# Table of density and volume per atom for crystals that contain aluminium

Using SIESTA with PBEsol, density and volume per atom were calculated for 12 crystals that contain aluminium. The table gives the results. Unlike the other columns, the mean atomic mass needs no calculation, only the formula.

\begin{tabular}{lrrrr}
\hline
crystal & structure & density (g/cm³) & volume per atom (Å³) & mean atomic mass (u) \\
\hline
AlCo3C & Pm-3m & 7.14 & 10.042 & 43 \\
Sc2AlInN4 & P4/mmm & 5.39 & 11.079 & 36 \\
Y2AlGa2N5 & R-3m & 6.12 & 11.248 & 41 \\
AlIn3N4 & Pmmm & 7.48 & 11.856 & 53 \\
ScAl2In3N6 & Cm & 5.35 & 13.639 & 44 \\
AlGa7C2O8 & P1 & 4.48 & 13.729 & 37 \\
Al3Cu2Ag & P2/m & 6.13 & 14.263 & 53 \\
V2Al5 & P4/mbm & 3.61 & 15.574 & 34 \\
AlIn4Sb3N2 & R3m & 5.71 & 25.597 & 88 \\
AlIn3Sb2P2 & R3m & 4.88 & 28.780 & 85 \\
AlInSbAs & Pm & 4.88 & 28.823 & 85 \\
InAlSb2 & P-4m2 & 4.97 & 32.196 & 96 \\
\hline
\end{tabular}

The volume per atom ranges from 10.042 Å³ for AlCo3C to 32.196 Å³ for InAlSb2. A larger volume per atom tends to come with a higher mean atomic mass in this set. Not every pair fits. V2Al5 has 15.574 Å³ for the volume per atom and AlCo3C has 10.042 Å³, but the mean atomic mass of V2Al5 (34 u) is lower than that of AlCo3C (43 u). Likewise for AlGa7C2O8 against AlIn3N4: the volume per atom of AlGa7C2O8 is larger, 13.729 Å³ against 11.856 Å³, yet its mean atomic mass is lower, 37 u against 53 u. The 4 crystals that contain antimony have a mean volume per atom of 28.849 Å³. The others average 12.679 Å³.